The values of defect formation energy, maximum gap near the Fermi level and maximum atomic spin moment in this table are calculated, not measured. They come from PBE runs in GPAW 26.7.0 for 11 magnesium vacancies in crystals that contain oxygen.

| crystal | crystal structure | defect | defect formation energy (eV) | max. gap near the Fermi level (eV) | max. spin moment of an atom (μB) |
|---|---|---|---|---|---|
| Mg2GeSnO6 | R3 | Mg vacancy (site 2 of 2), cell of 39 atoms | 8.63 | 1.982 | 0.20 |
| MgHf2ZnO6 | R3 | Mg vacancy, cell of 39 atoms | 7.90 | 4.066 | 0.20 |
| MgZnGe2O6 | Pmc2_1 | Mg vacancy, cell of 39 atoms | 8.35 | 1.983 | 0.20 |
| MgZnO2 | R3m | Mg vacancy, cell of 27 atoms | 8.16 | 1.851 | 0.22 |
| MgO | wurtzite | Mg vacancy, cell of 35 atoms | 8.52 | 3.284 | 0.23 |
| Mg3Zn4O7 | R3m | Mg vacancy (site 1 of 3), cell of 41 atoms | 8.10 | 1.227 | 0.23 |
| Mg2Zn2CdO5 | R3m | Mg vacancy (site 1 of 2), cell of 29 atoms | 8.17 | 0.695 | 0.25 |
| Mg2CdO3 | I-4m2 | Mg vacancy, cell of 29 atoms | 8.19 | 1.452 | 0.26 |
| MgAl2O4 | spinel | Mg vacancy, cell of 27 atoms | 8.55 | 4.415 | 0.28 |
| Mg4SiGeO8 | Ima2 | Mg vacancy (site 3 of 4), cell of 27 atoms | 8.48 | 3.285 | 0.31 |
| MgGeO3 | Cm | Mg vacancy (6-fold site), cell of 29 atoms | 7.06 | 0.597 | 0.50 |

No clear link between maximum atomic spin moment and maximum gap near the Fermi level appears here. Split the table into the 5 crystals that contain zinc and the rest. The mean maximum atomic spin moment is 0.22 μB for the first group and 0.30 μB for the second. Defect energies refer to neutral defects. The reference for added or removed atoms is the pure elements.